# Status of the density and mean nearest-neighbour distance calculations for crystals of the CdI2 type

The table below lists the density and mean nearest-neighbour distance I have calculated so far for 18 crystals of the CdI2 type, using LDA in CP2K. Mean atomic masses follow from the formulas alone. They are not output of the calculations. The densities here are likely slightly too high, since LDA usually gives volumes slightly smaller than measured.

```
crystal,density (g/cm³),mean atomic mass (u),mean nearest-neighbour distance (Å)
TiS2,3.59,37,2.38
CoSi2,5.44,38,2.29
Ti2O,5.35,37,2.09
GeTe2,6.80,109,2.88
MgCl2,2.53,32,2.50
Al2In,4.90,56,2.87
MgI2,4.72,93,2.91
MnI2,5.50,103,2.84
SiSe2,4.95,62,2.45
ZrTe2,6.72,115,2.86
SnS2,4.73,61,2.56
ZrO2,5.07,41,2.09
TiBr2,5.29,69,2.58
Al2Ni,4.82,38,2.42
VS2,4.10,38,2.31
SiS2,2.96,31,2.29
TiTe2,6.61,101,2.73
VTe2,7.13,102,2.66
```

As far as I can see, the mean atomic mass tends to follow the density: where the density is higher, the mean atomic mass is usually higher too. The trend does not hold for CoSi2 and MgI2. Although the density of CoSi2 is higher (5.44 g/cm³ compared with 4.72 g/cm³), its mean atomic mass of 38 u is lower than the 93 u of MgI2. Density is the mean atomic mass divided by the volume per atom. The atoms of MgI2 are heavier than those of CoSi2, but its volume per atom is 32.6 Å³ against 11.7 Å³, and this is why MgI2 ends up the less dense of the two. The density of CoSi2, 5.44 g/cm³, is close to that of MnI2, 5.50 g/cm³. The mean atomic mass is not, since I get 38 u and 103 u. Among these results, MgCl2 has the lowest density (2.53 g/cm³) and VTe2 the highest density (7.13 g/cm³).